**Table of minimum direct gaps for crystals that contain yttrium**

The table lists the minimum direct gaps of 11 crystals that contain yttrium, which we calculate with rVV10 in Quantum ESPRESSO. We relax the crystal structures with PBEsol before these calculations. We take the mean atomic mass from the formula, not from the calculations.

\begin{tabular}{lrrr}
\hline
crystal & structure & minimum direct gap (eV) & mean atomic mass (u) \\
\hline
Cs2NaYCl6 & Fm-3m & 5.0 & 59 \\
LaYO3 & P-3m1 & 3.9 & 55 \\
YNbO4 & P-4m2 & 2.1 & 41 \\
YScAl2N4 & P-42m & 1.8 & 30 \\
Y2ScInN4 & R3m & 1.5 & 49 \\
Y2AlInN4 & R3m & 1.4 & 47 \\
YSc3InN5 & R3m & 1.3 & 41 \\
YGaN2 & Pmc2\_1 & 1.3 & 47 \\
Y2GaInN4 & R3m & 1.2 & 52 \\
Y4ScInN6 & P-6m2 & 0.9 & 50 \\
Y6AlInN8 & P-42m & 0.6 & 49 \\
\hline
\end{tabular}

Cs2NaYCl6 has the largest minimum direct gap in the table, 5.0 eV, and Y6AlInN8 has the smallest minimum direct gap, 0.6 eV. The minimum direct gap does not follow the mean atomic mass in any clear way in this set. Averaged over the 8 crystals that contain nitrogen, the minimum direct gap is 1.2 eV, against 3.7 eV for the remaining crystals.